Calculated Grüneisen parameter, transverse speed of sound and static permittivity for 11 crystals that contain chlorine are given in the table. The calculations used PBEsol as implemented in Quantum ESPRESSO.

```
crystal,structure,Grüneisen parameter at 300 K,transverse speed of sound (km/s),static relative permittivity
RbCl,rock salt,1.6,1.710,5.4
Rb4Br3Cl,Pm-3m,1.7,1.484,5.7
CsRbCl2,P4/mmm,1.7,1.526,6.3
CsK3Cl4,Pm-3m,1.7,1.886,6.9
Na4Br3Cl,Pm-3m,1.7,2.049,7.1
Rb4ICl3,Pm-3m,1.9,1.533,7.4
BaSr3Cl8,Pm-3m,1.8,2.062,7.9
CaCl2,fluorite,2.1,2.436,9.9
AgCl,rock salt,2.3,1.151,12.2
CsCdCl3,cubic perovskite,1.7,1.971,12.9
Li4BrCl3,Pm-3m,2.1,2.924,15.0
```

The Grüneisen parameter and the static permittivity broadly rise together. Crystals with a larger Grüneisen parameter mostly also have a higher static permittivity. One departure from the trend: Rb4ICl3 has a larger Grüneisen parameter than CsCdCl3 (1.9 versus 1.7), while its static permittivity is lower (7.4 versus 12.9). Of the crystals listed, Li4BrCl3 has the highest static permittivity, at 15.0, while RbCl has the lowest, at 5.4. Of the crystals listed, 4 contain rubidium. Their mean static permittivity is 6.2, while the others have a mean of 10.3.